Table of change in volume per atom, substitution energy and maximum atomic spin moment for point defects in crystals that contain aluminium

For 10 point defects in crystals that contain aluminium I ran PBE calculations in the unnamed code to get the change in volume per atom, substitution energy and maximum atomic spin moment. The values are in the table.

```json
[
  {"crystal": "ScAlO3", "crystal structure": "R32", "defect": "P-doped, cell of 40 atoms", "change in volume (%)": 5.199, "substitution energy (eV)": 9.0, "max. spin moment of an atom (μB)": 0.312},
  {"crystal": "AlInO3", "crystal structure": "P6_3/mmc", "defect": "Mg-doped, cell of 30 atoms", "change in volume (%)": 2.059, "substitution energy (eV)": 2.6, "max. spin moment of an atom (μB)": 0.124},
  {"crystal": "TiAlO3", "crystal structure": "R-3", "defect": "Zr-doped, cell of 40 atoms", "change in volume (%)": 1.776, "substitution energy (eV)": -0.3, "max. spin moment of an atom (μB)": 0.775},
  {"crystal": "Y2ScAlN4", "crystal structure": "R-3m", "defect": "C-doped, cell of 32 atoms", "change in volume (%)": 0.865, "substitution energy (eV)": 3.4, "max. spin moment of an atom (μB)": 0.358},
  {"crystal": "AlN", "crystal structure": "wurtzite", "defect": "C-doped, cell of 48 atoms", "change in volume (%)": 0.734, "substitution energy (eV)": 4.6, "max. spin moment of an atom (μB)": 0.328},
  {"crystal": "LuScAl2O6", "crystal structure": "P-3m1", "defect": "N-doped, cell of 30 atoms", "change in volume (%)": 0.698, "substitution energy (eV)": 5.8, "max. spin moment of an atom (μB)": 0.420},
  {"crystal": "Al2P3H3O9", "crystal structure": "P6_3/m", "defect": "N-doped, cell of 34 atoms", "change in volume (%)": 0.386, "substitution energy (eV)": 5.2, "max. spin moment of an atom (μB)": 0.473},
  {"crystal": "TaAlRu2", "crystal structure": "P4/mmm", "defect": "Mo-doped, cell of 32 atoms", "change in volume (%)": -0.557, "substitution energy (eV)": 1.5, "max. spin moment of an atom (μB)": 0.436},
  {"crystal": "HfNbAl6", "crystal structure": "C2/m", "defect": "Fe-doped, cell of 24 atoms", "change in volume (%)": -0.772, "substitution energy (eV)": 1.0, "max. spin moment of an atom (μB)": 2.361},
  {"crystal": "MnAlO3", "crystal structure": "P-1", "defect": "N-doped, cell of 30 atoms", "change in volume (%)": -1.041, "substitution energy (eV)": 3.7, "max. spin moment of an atom (μB)": 3.092}
]
```

The change in volume per atom of P-doped ScAlO3, 5.199 %, is the largest change in volume per atom here, while that of N-doped MnAlO3, -1.041 %, is the smallest change in volume per atom. As a rough rule, a larger maximum atomic spin moment comes with a smaller change in volume per atom in these crystals. Zr-doped TiAlO3 and N-doped LuScAl2O6 do not fit the trend: maximum atomic spin moment 0.775 μB against 0.420 μB, yet change in volume per atom 1.776 % against 0.698 %, so the change in volume per atom of Zr-doped TiAlO3 is larger. The 3 crystals that contain scandium have a mean change in volume per atom of 2.254 %, the others one of 0.369 %. All defects are neutral, and the energies are for atoms exchanged with the pure elements.